Crystals of space group P-4m2: lattice parameter a, band gap and electronic permittivity

Calculations with PBE+D3(BJ), carried out in VASP, provide the lattice parameter a, band gap and electronic permittivity of the 9 crystals of space group P-4m2 listed in the table below.

```
crystal	a (Å)	band gap (eV)	electronic relative permittivity
MgCl2	3.8509	5.00	2.6
Al2AsP	3.9303	1.20	8.7
CdCl2	4.0481	2.95	3.2
LiCuBr2	4.1273	1.84	4.1
CdHgBr4	4.1737	1.70	4.3
ZnHgI4	4.2546	1.54	5.4
MgHgI4	4.3533	1.75	4.7
CdHgI4	4.4006	1.45	5.3
CdHgCl4	4.4019	1.89	4.2
```

In most cases, a larger band gap is accompanied by a lower electronic permittivity. Compared with CdHgI4, ZnHgI4 has the larger band gap (1.54 eV against 1.45 eV) and nevertheless the higher electronic permittivity (5.4 against 5.3), contrary to the tendency. The electronic permittivity increases monotonically along CdHgCl4 4.2, CdHgBr4 4.3, CdHgI4 5.3, a series in which one element descends a group of the periodic table. Of the crystals in the table, Al2AsP has the highest electronic permittivity (8.7) and MgCl2 the lowest (2.6). A mean electronic permittivity of 3.3 is found for the 3 crystals that contain chlorine, compared with 5.4 for the rest of the table.

As is common for PBE+D3(BJ), the calculated band gaps are typically smaller than the measured values.